**Single layers and their band gap, mean nearest-neighbour distance, energy above the bulk and ionisation energy**

The table below lists band gap, mean nearest-neighbour distance, energy above the bulk and ionisation energy for 6 single layers, all calculated with PBE+D3(BJ) in VASP.

| crystal | band gap (eV) | mean nearest-neighbour distance (Å) | energy above the bulk (J/m²) | ionisation energy (eV) |
|---|---|---|---|---|
| MgHgI4 | 1.9 | 2.775 | 0.2 | 6.149 |
| CdI2 | 2.4 | 3.006 | 0.2 | 6.275 |
| Ta2ZnS4 | 0.2 | 2.476 | 0.6 | 5.403 |
| PtS2 | 1.8 | 2.390 | 0.6 | 6.340 |
| NbI2O | 0.8 | 2.347 | 0.3 | 5.241 |
| Zr2HfSe6 | 0.4 | 2.676 | 0.4 | 5.500 |

The band gap and the energy above the bulk mostly move in opposite directions in this table. Against the trend, PtS2 combines a larger band gap than Zr2HfSe6 (1.8 eV versus 0.4 eV) with a higher energy above the bulk (0.6 J/m² versus 0.4 J/m²). Split by whether they contain iodine, the crystals give mean band gaps of 1.7 eV for the 3 that do and 0.8 eV for the others.